**Computed density and lattice parameter a of selected crystals of space group F-43m that contain oxygen**

The table below lists the density and lattice parameter a of 14 crystals of space group F-43m that contain oxygen, calculated with MACE-MPA-0 in MACE 0.3.16.

| crystal | density (g/cm³) | a (Å) |
|---|---|---|
| GeCO4 | 2.69 | 7.16 |
| HfTiO4 | 2.90 | 8.73 |
| K2MgPbO4 | 3.22 | 9.16 |
| WSiO4 | 3.24 | 8.27 |
| Al4GaCuO8 | 4.50 | 8.17 |
| LaTiAlGeO6 | 5.61 | 7.68 |
| RbNaTa4O12 | 5.69 | 10.61 |
| BaSrZrNbO6 | 5.78 | 8.34 |
| KNaTaAsO6 | 5.94 | 7.74 |
| LaTiAlSnO6 | 6.09 | 7.76 |
| KLaTiBiO6 | 6.24 | 8.27 |
| BaNaHfBiO6 | 7.25 | 8.39 |
| LaTiAlPbO6 | 7.28 | 7.79 |
| BaTaAlPbO6 | 8.41 | 8.00 |

At 10.61 Å, the lattice parameter a of RbNaTa4O12 is the largest listed here. The smallest value, 7.16 Å, is that of GeCO4. For the crystals listed, the lattice parameter a and the density appear to be unrelated in any clear way. The series LaTiAlGeO6 7.68 Å, LaTiAlSnO6 7.76 Å, LaTiAlPbO6 7.79 Å replaces one element by the next heavier one in its group, and the lattice parameter a increases each time. Although their lattice parameters a are close (8.27 Å for WSiO4, 8.39 Å for BaNaHfBiO6), the densities of WSiO4 and BaNaHfBiO6 differ clearly: 3.24 g/cm³ against 7.25 g/cm³. Among the 3 crystals that contain sodium, the lattice parameter a averages 8.91 Å, while the others average 8.12 Å.